Table of band gaps for crystals of space group Pmn2_1

Calculations with HSE06 in VASP give the band gaps of the 13 crystals of space group Pmn2_1 shown in the table. The geometries used here come from an earlier relaxation with r2SCAN. The mean atomic mass column is derived from the formula of each crystal, not calculated.

| crystal | band gap (eV) | mean atomic mass (u) |
|---|---|---|
| ZnHgSe2 | 0.86 | 106 |
| InAgSe2 | 0.00 | 95 |
| GaAlSb2 | 1.08 | 85 |
| Ga2SbAs | 0.47 | 84 |
| Ag3PSe4 | 1.46 | 84 |
| TaIrO4 | 0.59 | 73 |
| LaAlBi2O6 | 3.07 | 68 |
| ZnBeSe2 | 3.40 | 58 |
| Ga2AsN | 0.00 | 57 |
| TiCoSiGe | 0.00 | 52 |
| TiNiSiGe | 0.00 | 52 |
| ScInN2 | 2.51 | 47 |
| GaBAsN | 1.10 | 42 |

The mean atomic mass hardly separates ZnBeSe2 (58 u) from Ga2AsN (57 u). The band gap does: 3.40 eV against 0.00 eV. Within this set, the band gap does not follow the mean atomic mass in any clear way.